This table holds calculated change in volume per atom and distance to the site's neighbours for 13 titanium-doped crystals, obtained with PET-MAD-S 1.6 in UPET 0.3.1.

```
crystal,crystal structure,defect,change in volume (%),mean distance to neighbours (Å)
NaLiTa2O6,R3,"Ti-doped, cell of 40 atoms",0.29,1.990
Sc5AlN6,P2/m,"Ti-doped, cell of 24 atoms",-1.09,2.164
YSc2In2N5,R3m,"Ti-doped, cell of 40 atoms",-1.55,2.200
Ta2NbC3,P-3m1,"Ti-doped, cell of 24 atoms",-0.96,2.211
Nb3CN2,P-6m2,"Ti-doped, cell of 24 atoms",-0.97,2.213
ZrTaC2,R-3m,"Ti-doped, cell of 28 atoms",-0.56,2.238
TaCo6Mo,P4/mmm,"Ti-doped, cell of 32 atoms",-0.60,2.526
WSi2,I4/mmm,"Ti-doped, +2% biaxial strain in the (001) plane, cell of 27 atoms",0.09,2.625
W4Mo,R-3m,"Ti-doped, cell of 35 atoms",0.05,2.754
Mo,bcc,"Ti-doped, cell of 32 atoms",-0.20,2.754
Sc5Si3,P6_3/mcm,"Ti-doped, cell of 48 atoms",-0.89,2.780
NaCuAs,P6_3/mmc,"Ti-doped, cell of 24 atoms",-8.08,2.915
Hf2Au,I4/mmm,"Ti-doped, −0.75% biaxial strain in the (001) plane, cell of 27 atoms",-0.59,3.040
```

The smallest change in volume per atom in the table belonged to Ti-doped NaCuAs (-8.08 %), the largest to Ti-doped NaLiTa2O6 (0.29 %). The distance to the site's neighbours and the change in volume per atom did not appear to be related in any clear way here.